Calculations with LDA in GPAW 26.7.0 were carried out for 6 crystals of space group C2, and the resulting effective electron mass, band gap and effective hole mass are tabulated below. All structures had been relaxed with PBEsol before the values were calculated. The mean atomic mass is not a calculated result but follows from the formula.

| crystal | electron mass (mₑ) | band gap (eV) | mean atomic mass (u) | hole mass (mₑ) |
|---|---|---|---|---|
| Si2GeSnO8 | 0.60 | 3.3 | 31.3 | 3.330 |
| Si2CO6 | 0.78 | 6.2 | 18.2 | 2.581 |
| GeC3O8 | 0.90 | 4.1 | 19.7 | 2.018 |
| Li2Ga2TeSe3 | 0.22 | 1.9 | 64.7 | 0.393 |
| Zn2BeHgTe4 | 0.08 | 0.9 | 106.3 | 0.178 |
| AlGa3InAs5 | 0.02 | 0.3 | 72.6 | 0.059 |

The largest effective hole mass in the table is found for Si2GeSnO8 (3.330 mₑ), the smallest for AlGa3InAs5 (0.059 mₑ). The effective hole mass mostly increases along with the band gap. This does not hold for Si2CO6 and Si2GeSnO8. The band gap of Si2CO6 is larger, 6.2 eV against 3.3 eV, while its effective hole mass is smaller, 2.581 mₑ against 3.330 mₑ. The 3 crystals that contain oxygen have a mean effective hole mass of 2.643 mₑ, the others one of 0.210 mₑ.

Measured band gaps are usually larger than those calculated with LDA.